### Calculated change in volume per atom and distance to the site's neighbours of point defects in crystals that contain molybdenum

For 12 point defects in crystals that contain molybdenum, the change in volume per atom and distance to the site's neighbours were calculated with LDA, using Quantum ESPRESSO, and are collected in the table below.

```
crystal    crystal structure                                                               defect  change in volume (%)  mean distance to neighbours (Å)
MoSeS                  P-6m2                                                                25% N                 −4.38                             2.03
TiMoTe4                P-6m2                     25% Sb, +1.5% biaxial strain in the (0001) plane                 −1.87                             2.72
MoTeSe                 P-6m2                                                               25% As                 −1.79                             2.53
WMoSeS3                 P3m1                                                              16.7% P                 −0.88                             2.41
Mo2TeSe2S               P3m1  I-doped, +1.5% biaxial strain in the (0001) plane, cell of 24 atoms                 −0.11                             2.75
Re3MoO12                Cmmm                                                              8.33% H                 −0.10                             1.87
TaMoS4                 P-6m2                                                               25% Cl                  0.03                             2.51
Mo3Ge                  Pm-3n                                                              16.7% W                  0.42                             2.84
MoN                  WC type                                                                25% W                  0.53                             2.15
WMoO6                   P4mm                                           Nb-doped, cell of 32 atoms                  1.01                             1.96
TiMoN2                 P-6m2                                                               25% Nb                  1.60                             2.17
MoTe2               P6_3/mmc                                                               25% In                  3.99                             3.06
```

Comparing the distance to the site's neighbours with the change in volume per atom, no clear pattern appears in these data. The 4 crystals that contain selenium have a mean change in volume per atom of −1.79 %. For the others, the mean is 0.70 %. Of the crystals in the table, MoTe2 with 25% In has the largest change in volume per atom (3.99 %) and MoSeS with 25% N has the smallest change in volume per atom (−4.38 %).